For this part of the work we calculated the maximum zone-centre phonon frequency without LO shift, Fermi velocity and density of 9 crystals of three elements, using LDA as implemented in CP2K 2026.2, and the results are collected in the table below.

| crystal | max. phonon at Γ, no LO shift (cm⁻¹) | mean Fermi velocity (×10⁵ m/s) | density (g/cm³) |
|---|---|---|---|
| Hg2SeS (R-3m) | 196.36 | 6.107 | 10.10 |
| ZrMoN2 (P-6m2) | 570.43 | 2.655 | 8.48 |
| NiSnSb (half-Heusler) | 141.66 | 6.760 | 8.26 |
| GaInSb2 (R-3m) | 121.44 | 9.216 | 7.16 |
| Al2CoNi (P4/mmm) | 397.12 | 3.943 | 6.44 |
| ZnGeSe2 (R-3m) | 188.14 | 6.234 | 6.32 |
| AgInTe2 (P3m1) | 183.72 | 2.902 | 6.06 |
| LaAlGa (P-6m2) | 333.00 | 4.347 | 5.63 |
| MoSiC2 (P3m1) | 789.80 | 3.691 | 5.46 |

Looking across the table, the maximum zone-centre phonon frequency without LO shift and the Fermi velocity mostly move in opposite directions, so that a higher maximum zone-centre phonon frequency without LO shift usually comes with a lower Fermi velocity. Against this trend, LaAlGa combines a higher maximum zone-centre phonon frequency without LO shift than AgInTe2 (333.00 cm⁻¹ versus 183.72 cm⁻¹) with a Fermi velocity that is higher (4.347 ×10⁵ m/s versus 2.902 ×10⁵ m/s). The highest maximum zone-centre phonon frequency without LO shift in the table belongs to MoSiC2 (789.80 cm⁻¹), and the lowest to GaInSb2 (121.44 cm⁻¹).